**Crystals that contain tungsten compared by Poisson's ratio and transverse speed of sound**

Calculations with PBEsol in VASP 6.6.1 supplied the Poisson's ratio and transverse speed of sound for the 10 crystals that contain tungsten listed here.

<table>
<tr><th>crystal</th><th>structure</th><th>Poisson's ratio</th><th>transverse speed of sound (km/s)</th></tr>
<tr><td>WSO2</td><td>P4/mmm</td><td>0.281</td><td>3.908</td></tr>
<tr><td>WS2</td><td>Fd-3m</td><td>0.226</td><td>2.696</td></tr>
<tr><td>Fe3W</td><td>Fm-3m</td><td>0.355</td><td>2.541</td></tr>
<tr><td>CaWO4</td><td>I4_1/amd</td><td>0.346</td><td>2.253</td></tr>
<tr><td>Re3W</td><td>P4/mmm</td><td>0.350</td><td>2.468</td></tr>
<tr><td>Al6CuW</td><td>P4/mmm</td><td>0.391</td><td>2.216</td></tr>
<tr><td>ReWO6</td><td>P4/mmm</td><td>0.281</td><td>4.260</td></tr>
<tr><td>ZrW</td><td>Cmmm</td><td>0.374</td><td>1.980</td></tr>
<tr><td>WS3</td><td>P6/mmm</td><td>0.275</td><td>3.124</td></tr>
<tr><td>WP</td><td>NiAs type</td><td>0.242</td><td>3.588</td></tr>
</table>

Of all the entries, ReWO6 shows the highest transverse speed of sound and ZrW the lowest: 4.260 km/s against 1.980 km/s. A higher transverse speed of sound usually goes along with a lower Poisson's ratio, although the pattern is not strict.

The trend fails for ReWO6 against WS2: ReWO6 leads in transverse speed of sound (4.260 km/s against 2.696 km/s), but its Poisson's ratio is higher (0.281 against 0.226). Averaged over the 3 crystals that contain oxygen, the transverse speed of sound is 3.474 km/s. For the remainder, the average is 2.659 km/s.